## Calculated maximum atomic spin moment and maximum shift of a host atom for boron vacancies

The table lists the maximum atomic spin moment and maximum shift of a host atom of 9 boron vacancies, calculated with PBEsol in VASP 6.6.1.

```
crystal    crystal structure                                                                defect  max. spin moment of an atom (μB)  max. shift of a host atom (Å)
NdB6                   Pm-3m                                           B vacancy, cell of 27 atoms                               3.1                          0.065
Co23B6                 Fm-3m                                           B vacancy, cell of 28 atoms                               1.9                          0.060
CoNiB                   Fmmm  B vacancy, −2.4% biaxial strain in the (100) plane, cell of 23 atoms                               1.0                          0.040
Al3GaB2N6               P31m                                           B vacancy, cell of 35 atoms                               0.4                          0.372
BN                    Cmc2_1  B vacancy, +1% biaxial strain in the (11-20) plane, cell of 31 atoms                               0.4                          0.160
BAsO4                    I-4                                           B vacancy, cell of 29 atoms                               0.4                          0.716
Li3BN2              I4_1/amd                                           B vacancy, cell of 23 atoms                               0.3                          0.856
BaB2S4                    Cc                             B vacancy (3-fold site), cell of 27 atoms                               0.3                          1.056
CeB6                   Pm-3m                                           B vacancy, cell of 27 atoms                               0.0                          0.093
```

Where the maximum shift of a host atom is larger, the maximum atomic spin moment is usually smaller. The trend does not hold for the B vacancy in BAsO4 and the B vacancy in CeB6. Although the maximum shift of a host atom of the B vacancy in BAsO4 is larger (0.716 Å compared with 0.093 Å), its maximum atomic spin moment is larger, at 0.4 μB against 0.0 μB. The maximum shift of a host atom is largest for the B vacancy in BaB2S4 (1.056 Å) and smallest for the B vacancy in CoNiB (0.040 Å).